This table contains minimum direct gap, formation energy and electronic permittivity of 6 crystals that contain antimony, computed at the PBEsol level with VASP.

```
crystal                minimum direct gap (eV)  formation energy (eV/atom)  electronic relative permittivity
IrSbS (Pca2_1)                           1.473                       -0.54                             16.27
Al6SbAs3P2 (P31m)                        1.654                       -0.41                              9.73
HfRhSb (half-Heusler)                    1.724                       -0.97                             15.71
Sr2AlSbO6 (Fm-3m)                        2.179                       -2.66                              3.98
TaPbSbO6 (F-43m)                         2.787                       -1.97                              5.45
ScAlSb2O6 (R3m)                          3.143                       -2.32                              5.13
```

The largest minimum direct gap in the table is found for ScAlSb2O6 (3.143 eV), the smallest for IrSbS (1.473 eV). Where the electronic permittivity is higher, the minimum direct gap is usually smaller. One exception is given by HfRhSb and Al6SbAs3P2, with values of electronic permittivity of 15.71 and 9.73 and values of minimum direct gap of 1.724 eV and 1.654 eV. Here the crystal with the higher electronic permittivity, HfRhSb, has the larger minimum direct gap. The 3 crystals that contain oxygen have a mean minimum direct gap of 2.703 eV, against 1.617 eV for the remaining crystals.